For 11 films that contain carbon, the band gap and ionisation energy were calculated with PBE using VASP and are given below.

| crystal | crystal structure | film | band gap (eV) | ionisation energy (eV) |
|---|---|---|---|---|
| Ge3C(11-20) | – | 7 Å, Ge at the surface | 0.201 | 4.5 |
| SiGe2C(11-20) | P3m1 | 7.2 Å | 0.207 | 4.7 |
| Si3PbC4(11-20) | P3m1 | 8.1 Å | 0.259 | 4.2 |
| GeSn2C(11-20) | R3m | 4.0 Å | 0.497 | 4.5 |
| SiSnC2(110) | I-42d | 10.1 Å | 0.536 | 5.1 |
| Si3GeC2(100) | Imm2 | 9.7 Å | 0.548 | 5.2 |
| HfSiC2(11-20) | R3m | 6.6 Å | 0.795 | 3.8 |
| Si2GeC(100) | Pmn2_1 | 3.4 Å | 0.799 | 4.9 |
| AlAuC2N4(010) | C2/m | 7.9 Å | 2.311 | 5.7 |
| LiC(100) | Immm | 7.3 Å | 3.400 | 6.0 |
| Cs2C2SN2O(100) | – | 8 Å, O at the surface | 4.125 | 5.3 |

The ionisation energy ranges from 3.8 eV for HfSiC2(11-20) to 6.0 eV for LiC(100). The band gap and the ionisation energy tend to rise together: a larger band gap usually comes with a higher ionisation energy.

HfSiC2(11-20) does not follow this tendency: its band gap is larger than that of SiGe2C(11-20) (0.795 eV compared with 0.207 eV), yet its ionisation energy is lower (3.8 eV compared with 4.7 eV). For HfSiC2(11-20) and Si2GeC(100), the band gap is 0.795 eV and 0.799 eV, nearly the same, whereas the ionisation energy is 3.8 eV and 4.9 eV.